Calculations with PBEsol in GPAW provided the work function and mean nearest-neighbour distance of the 10 films with (001) faces collected in the following table.

```
crystal,crystal structure,film,work function (eV),mean nearest-neighbour distance (Å)
SrPtSi(001),P2_13,9.7 Å,3.415,2.5691
Cu6Ag(001),C2/m,17.2 Å,4.434,2.5073
In(001),I4/mmm,9.1 Å,4.054,3.2933
PtRu2(001),Immm,4.1 Å,4.340,2.5225
WSiAs(001),–,"8 Å, As at the surface",4.900,2.6286
Ca2CuO3(001),–,"12 Å, Ca at the surface",2.771,2.0581
SiP2(001),Pa-3,11.4 Å,5.030,2.2238
CoNiSiGe(001),P2_1,13.6 Å,4.809,2.2954
MnGe(001),P2_13,7.0 Å,4.420,2.4116
YP(001),rock salt,8.4 Å,3.839,2.7600
```

The work function does not follow the mean nearest-neighbour distance in any recognizable way across the crystals listed. For SrPtSi(001) the mean nearest-neighbour distance is 2.5691 Å and for PtRu2(001) it is 2.5225 Å, almost the same value, while the work function amounts to 3.415 eV for the former and 4.340 eV for the latter. Of all the entries, SiP2(001) shows the largest work function (5.030 eV), while Ca2CuO3(001) shows the smallest work function (2.771 eV).